What follows is a table of minimum direct gaps for 6 crystals that contain scandium, computed with FLEUR at the LDA (VWN) level. The calculations start from crystal structures that had previously been relaxed with PBEsol. The mean atomic mass listed here follows from the formula and is therefore independent of the calculations.

```
crystal    structure  mean atomic mass (u)  minimum direct gap (eV)
Sc2AlN3        P-3m1                    26                     1.72
Sc2GaN3        P-3m1                    34                     1.91
Sc2AlInN4       R-3m                    36                     1.99
Sc2InN3        P-3m1                    41                     2.01
ScAgO2      I4_1/amd                    46                     1.96
LaScO3          R-3c                    46                     3.99
```

The minimum direct gap ranges from 1.72 eV for Sc2AlN3 up to 3.99 eV for LaScO3. As a rule, though not without exceptions, the crystals whose minimum direct gap is larger are also those whose mean atomic mass is higher. An example that runs the other way is Sc2InN3, whose minimum direct gap of 2.01 eV is larger than the 1.96 eV of ScAgO2, while its mean atomic mass, 41 u, is lower than the 46 u found for ScAgO2. The minimum direct gap increases throughout the series Sc2AlN3 1.72 eV, Sc2GaN3 1.91 eV, Sc2InN3 2.01 eV, in which only one element changes, going down its group.